Below are the work function, density of states near the Fermi level and mean nearest-neighbour distance of 15 films with (100) faces, all calculated with r2SCAN using the unnamed plane-wave code.

| crystal | crystal structure | film | work function (eV) | DOS within 0.2 eV of the Fermi level (states/eV per atom) | mean nearest-neighbour distance (Å) |
|---|---|---|---|---|---|
| ThPt2B2C(100) | I4/mmm | 3.8 Å | 4.366 | 0.44 | 1.876 |
| RuB2(100) | Pmmn | 14.3 Å | 5.024 | 0.24 | 1.906 |
| Hf2TiN3(100) | P2_1/m | 16.2 Å | 3.941 | 0.39 | 2.133 |
| Ca2CuCl2O2(100) | I4/mmm | 7.6 Å | 5.095 | 0.26 | 2.277 |
| Al4CoNiRu2(100) | I4/mmm | 8.3 Å | 4.843 | 0.65 | 2.472 |
| Ni2PtRu3(100) | Pmma | 7.4 Å | 5.098 | 1.58 | 2.474 |
| ThOsSi3(100) | I4mm | 8.4 Å | 4.110 | 0.49 | 2.499 |
| YPd2Ge2(100) | I4/mmm | 8.4 Å | 4.327 | 0.55 | 2.575 |
| ThAu2Si2(100) | I4/mmm | 4.3 Å | 4.220 | 0.43 | 2.613 |
| BaPtSi3(100) | I4mm | 4.4 Å | 3.414 | 0.51 | 2.615 |
| LaMg4ScZn4(100) | – | 9 Å, Sc at the surface | 3.608 | 0.67 | 2.692 |
| LaYMg4Zn4(100) | – | 9 Å, Y at the surface | 3.554 | 0.67 | 2.716 |
| LaMg2Zn2(100) | – | 9 Å, La at the surface | 3.325 | 0.76 | 2.733 |
| Nb8Sn(100) | I4/mmm | 9.8 Å | 3.818 | 1.13 | 2.735 |
| Ta6Nb(100) | C2/m | 15.4 Å | 4.098 | 1.23 | 2.790 |

Crystals with a higher density of states near the Fermi level mostly have a larger mean nearest-neighbour distance as well. Ni2PtRu3(100) does not follow this: its density of states near the Fermi level is higher than that of LaMg4ScZn4(100) (1.58 states/eV per atom against 0.67 states/eV per atom), yet its mean nearest-neighbour distance is smaller (2.474 Å against 2.692 Å). The density of states near the Fermi level is highest for Ni2PtRu3(100) (1.58 states/eV per atom) and lowest for RuB2(100) (0.24 states/eV per atom).